This table holds calculated values of degree of spin polarisation near the Fermi level and density of states near the Fermi level for 9 crystals that contain oxygen. The calculations used PBEsol and were run in SIESTA 5.4.2. No calculation was needed for the mean atomic mass, which follows from the formula.

```
crystal,structure,degree of spin polarisation (%),DOS within 0.2 eV of the Fermi level (states/eV per atom),mean atomic mass (u)
Cu2SiSnO6,R3,98.21,0.574,36.99
LaFeO3,cubic perovskite,59.37,0.450,48.55
CdFeO2,P4/mmm,64.98,0.496,50.06
Ti2CoNiO6,R3,100.00,0.694,30.94
TaVO4,Cmmm,89.07,0.556,49.31
FeCoO2,P4/mmm,86.23,0.846,36.69
La2HfMnO6,P4/mmm,48.37,0.386,60.72
Ba2SrRuO6,R-3,85.37,0.558,55.93
LiFeO2,I4_1/amd,40.33,0.590,23.70
```

The density of states near the Fermi level and the mean atomic mass tend to move in opposite directions. Where the density of states near the Fermi level is higher, the mean atomic mass is mostly lower. Compare Ba2SrRuO6 and LaFeO3: the density of states near the Fermi level is 0.558 states/eV per atom for Ba2SrRuO6 and 0.450 states/eV per atom for LaFeO3, while the mean atomic mass is 55.93 u and 48.55 u. Against the tendency, the mean atomic mass of Ba2SrRuO6 is higher. A further exception is FeCoO2: its density of states near the Fermi level of 0.846 states/eV per atom is higher than the 0.590 states/eV per atom of LiFeO2, yet its mean atomic mass (36.69 u) is higher than that of LiFeO2 (23.70 u). The density of states near the Fermi level is highest for FeCoO2 at 0.846 states/eV per atom and lowest for La2HfMnO6 at 0.386 states/eV per atom.